# The effective hole mass and band gap of crystals that contain oxygen

Each of the 7 crystals that contain oxygen in this table comes with its effective hole mass and band gap, as calculated with PBE in Elk. The structures themselves were not relaxed in these calculations. That step had been done earlier with r2SCAN.

| crystal | hole mass (mₑ) | band gap (eV) |
|---|---|---|
| Cs2O (R-3m) | 2.43 | 1.0 |
| La2SO2 (P-3m1) | 1.62 | 3.1 |
| Li2O (antifluorite) | 1.36 | 5.1 |
| LuYO3 (P3m1) | 0.89 | 4.2 |
| MgO (rock salt) | 0.86 | 4.9 |
| ScAgO2 (R-3m) | 0.69 | 2.2 |
| ZnO (wurtzite) | 0.45 | 0.8 |

No crystal in the table exceeds the band gap of Li2O, at 5.1 eV, and none falls below that of ZnO, at 0.8 eV. In this set, the effective hole mass does not follow the band gap in any obvious way.